The volume per atom and density of crystals of space group I4/mmm

The table lists the volume per atom and density of 12 crystals of space group I4/mmm. The values were calculated with PBE in VASP. The mean atomic mass depends only on the formula. The calculations do not affect it.

| crystal | volume per atom (Å³) | mean atomic mass (u) | density (g/cm³) |
|---|---|---|---|
| MgSc2C2 | 17.81 | 27.65 | 2.578 |
| CaMg3S4 | 19.36 | 30.15 | 2.586 |
| CaS | 22.47 | 36.07 | 2.666 |
| Si2GeP3 | 18.49 | 36.95 | 3.319 |
| Ga2InP3 | 18.71 | 57.86 | 5.136 |
| NaTaO2 | 14.41 | 58.98 | 6.797 |
| CuGe2 | 16.98 | 69.60 | 6.807 |
| Cd3SnS4 | 21.76 | 73.02 | 5.572 |
| GeSe3 | 26.79 | 77.39 | 4.797 |
| TiPdSe4 | 24.67 | 78.36 | 5.275 |
| SbSe3 | 26.30 | 89.67 | 5.662 |
| SnPb3S4 | 26.63 | 108.57 | 6.769 |

Most crystals with a higher density also show a higher mean atomic mass. Compare NaTaO2 and TiPdSe4. The density is 6.797 g/cm³ for NaTaO2 and 5.275 g/cm³ for TiPdSe4. The mean atomic mass is 58.98 u for NaTaO2 and 78.36 u for TiPdSe4. So NaTaO2 has the higher density but the lower mean atomic mass.

Although its atoms are heavier, TiPdSe4 is less dense than NaTaO2. Its atoms take up more room, 24.67 Å³ per atom against 14.41 Å³. Since density is mean atomic mass over volume per atom, this explains the difference. CuGe2 has the highest density in the table (6.807 g/cm³). The lowest belongs to MgSc2C2 (2.578 g/cm³). With a density of 6.797 g/cm³, NaTaO2 is close to SnPb3S4 at 6.769 g/cm³. Yet the mean atomic mass of NaTaO2 is 58.98 u, against 108.57 u for SnPb3S4.